# Calculated maximum zone-centre phonon frequency without LO shift and band gap of crystals that contain oxygen

The following table holds the maximum zone-centre phonon frequency without LO shift and band gap of 9 crystals that contain oxygen. All values come from calculations with PBEsol in the unnamed code. We expect the band gaps calculated with PBEsol to be smaller than measured values in most cases.

| crystal | structure | max. phonon at Γ, no LO shift (cm⁻¹) | band gap (eV) |
|---|---|---|---|
| K2WO4 | C2/m | 925 | 4.57 |
| TiGeO4 | Pmn2_1 | 805 | 1.65 |
| Ba2TaBiO6 | R-3 | 761 | 2.46 |
| Ta3GeO8 | I-42m | 743 | 0.00 |
| HfSnO4 | P4/mmm | 656 | 0.76 |
| BiO2 | C2/c | 633 | 1.18 |
| La2MnCoO6 | R-3 | 611 | 0.00 |
| CaGaO | P4/nmm | 384 | 0.00 |
| HfSeO | half-Heusler | 252 | 0.91 |

The table shows a tendency for the band gap to increase with the maximum zone-centre phonon frequency without LO shift. Ta3GeO8 departs from this tendency. Its maximum zone-centre phonon frequency without LO shift is higher than that of HfSeO (743 cm⁻¹ against 252 cm⁻¹), but its band gap is smaller (0.00 eV against 0.91 eV). The maximum zone-centre phonon frequency without LO shift spans from 252 cm⁻¹ for HfSeO to 925 cm⁻¹ for K2WO4.